Maximum shift of a host atom and outward shift of the neighbours of point defects in crystals that contain indium

For 9 point defects in crystals that contain indium, the maximum shift of a host atom and outward shift of the neighbours were obtained from CHGNet 0.3.0 calculations carried out with the chgnet package, and the results are collected in the following table.

```
crystal    crystal structure                                                                      defect  max. shift of a host atom (Å)  mean outward shift of neighbours (Å)
Y2Sc2InN5                R3m                                  Sc vacancy (site 1 of 2), cell of 29 atoms                          0.202                                   0.2
AlIn5P6                   Pm                            In-on-P antisite (site 6 of 6), cell of 24 atoms                          0.360                                   0.2
Al3InN4                P-43m                                                 N vacancy, cell of 31 atoms                          0.273                                   0.2
Rb3InS3                 C2/m                                                In vacancy, cell of 27 atoms                          1.167                                  -0.1
In2SbAs                P-4m2  In-on-Sb antisite, +2% biaxial strain in the (001) plane, cell of 32 atoms                          0.062                                   0.0
AlInP2                   R3m                         P vacancy (next to 3 Al and 1 In), cell of 27 atoms                          0.361                                   0.1
InCuO2              P6_3/mmc                                         Cu-on-In antisite, cell of 32 atoms                          0.070                                   0.0
Sc3InN4                 Pmm2                                                In vacancy, cell of 31 atoms                          0.194                                   0.1
In4Sb2AsP               Pmm2                                  Sb vacancy (site 1 of 2), cell of 31 atoms                          0.206                                  -0.2
```

In these data the maximum shift of a host atom shows no consistent dependence on the outward shift of the neighbours. Of all the entries, the In vacancy in Rb3InS3 shows the largest maximum shift of a host atom (1.167 Å) and the In-on-Sb antisite in In2SbAs the smallest (0.062 Å).